### Mean nearest-neighbour distance and formation energy of crystals of space group R3m that contain oxygen

For 7 crystals of space group R3m that contain oxygen, the mean nearest-neighbour distance and formation energy were computed at the MACE-MPA-0+D3(BJ) level with MACE 0.3.16. The table gives the results. Mean atomic masses are taken from the formulas and do not depend on the calculations.

```
crystal,mean nearest-neighbour distance (Å),mean atomic mass (u),formation energy (eV/atom)
Zn2Al2CdO6,1.96,36,-2.1402
BaSrTi2O6,2.06,42,-3.3476
Ca3AsPO8,1.78,27,-2.8059
Zn3GaInO6,1.99,43,-1.5925
MgGa2O4,1.94,33,-2.3575
BaSrZr2O6,2.24,50,-3.4484
BaSrHf2O6,2.25,68,-3.6147
```

As the mean nearest-neighbour distance grows, the mean atomic mass tends to grow with it, though not in every case. An exception appears between BaSrTi2O6 (mean nearest-neighbour distance 2.06 Å, mean atomic mass 42 u) and Zn3GaInO6 (mean nearest-neighbour distance 1.99 Å, mean atomic mass 43 u). The mean nearest-neighbour distance is larger for BaSrTi2O6, but its mean atomic mass is lower. BaSrZr2O6 and BaSrHf2O6 nearly match in mean nearest-neighbour distance (2.24 Å and 2.25 Å). In mean atomic mass they are clearly apart, with 50 u for BaSrZr2O6 and 68 u for BaSrHf2O6.